Calculated net spin moments per atom for crystals of space group P4/mmm

For 11 crystals of space group P4/mmm, net spin moments per atom as calculated with PBE using GPAW 26.7.0. The structures used had been relaxed with LDA. Mean atomic mass comes from the formula alone.

| crystal | mean atomic mass (u) | net moment per atom (μB) |
|---|---|---|
| Fe5Co3Ni2 | 57.34 | 2.0 |
| Fe7CuC2 | 47.85 | 1.3 |
| NbAlCo6 | 59.19 | 0.2 |
| Ta2MnFe | 118.17 | 0.2 |
| Sr2TiMnO6 | 37.40 | 0.3 |
| MnGa | 62.33 | 1.2 |
| MnFeCo6 | 58.05 | 0.7 |
| ZrTa2Fe | 127.24 | 0.2 |
| ScTa2Fe | 115.68 | 0.2 |
| HfTa2Fe | 149.06 | 0.1 |
| Fe5Co3Pt2 | 84.62 | 1.9 |

On the whole, the larger the net spin moment per atom, the lower the mean atomic mass. Against the trend, Fe5Co3Pt2 has a larger net spin moment per atom than Sr2TiMnO6, 1.9 μB against 0.3 μB, while its mean atomic mass of 84.62 u is higher than the 37.40 u of Sr2TiMnO6. The largest net spin moment per atom belongs to Fe5Co3Ni2 at 2.0 μB, the smallest net spin moment per atom to HfTa2Fe at 0.1 μB.